Below are 8 crystals that contain tantalum. For each, the density, volume per atom and density of states near the Fermi level are given. The values come from PBE calculations in VASP.

```
crystal           density (g/cm³)  volume per atom (Å³)  DOS within 0.2 eV of the Fermi level (states/eV per atom)
Ti2Ta3C5 (C2/m)            10.702                  10.8                                                       0.31
Ta3NbN4 (Pmm2)             13.124                  10.9                                                       0.04
TaNb3C4 (Pm-3m)             9.367                  11.3                                                       0.35
TaN (wurtzite)             12.305                  13.2                                                       0.21
TiTaCu2 (P-6m2)             9.721                  15.2                                                       1.04
Ta3Si5 (Pmmm)               9.169                  15.5                                                       0.37
TaCoSi2Ge2 (R3m)            7.739                  15.8                                                       0.37
Ta3NbWMo3 (Cmm2)           13.588                  16.9                                                       0.71
```

As a rule, the volume per atom is larger where the density of states near the Fermi level is higher. The rule is not strict. An exception: TiTaCu2 has a higher density of states near the Fermi level than TaCoSi2Ge2 (1.04 states/eV per atom against 0.37 states/eV per atom). Its volume per atom is smaller all the same (15.2 Å³ against 15.8 Å³). TiTaCu2 has the highest density of states near the Fermi level in the table, 1.04 states/eV per atom. Ta3NbN4 has the lowest density of states near the Fermi level, 0.04 states/eV per atom.